Films with (11-20) faces, computed band gap and ionisation energy

For 9 films with (11-20) faces, the band gap and ionisation energy were calculated with r2SCAN using the unnamed code. The results are collected in the following table. The crystal structures were relaxed beforehand with PBEsol.

| crystal | crystal structure | film | band gap (eV) | ionisation energy (eV) |
|---|---|---|---|---|
| YScInN3(11-20) | P3m1 | 10.0 Å | 1.278 | 3.8 |
| RbCd4As3(11-20) | R-3m | 4.5 Å | 1.347 | 4.2 |
| In2SbAs(11-20) | R3m | 6.7 Å | 0.456 | 4.9 |
| Si2GeC(11-20) | R3m | 3.4 Å | 0.808 | 5.0 |
| SiGe2Sn(11-20) | P3m1 | 6.2 Å, H-capped | 2.098 | 5.2 |
| MgZn4Se4S(11-20) | R3m | 8.0 Å | 2.708 | 6.1 |
| MgZn2CdS4(11-20) | P3m1 | 3.9 Å | 3.371 | 6.5 |
| CdSnO3(11-20) | R-3 | 5.5 Å | 1.835 | 6.9 |
| ScGaO3(11-20) | R3c | 7.7 Å | 3.461 | 7.0 |

The ionisation energy ranges from 3.8 eV for YScInN3(11-20) to 7.0 eV for ScGaO3(11-20). Crystals with a higher ionisation energy tend to have a larger band gap as well. The tendency does not hold for In2SbAs(11-20) and YScInN3(11-20). Although the ionisation energy of In2SbAs(11-20) is higher (4.9 eV, compared with 3.8 eV), its band gap of 0.456 eV is smaller than the 1.278 eV of YScInN3(11-20). For CdSnO3(11-20) and ScGaO3(11-20) the ionisation energy is 6.9 eV and 7.0 eV, nearly equal, whereas the band gap is clearly different, 1.835 eV and 3.461 eV.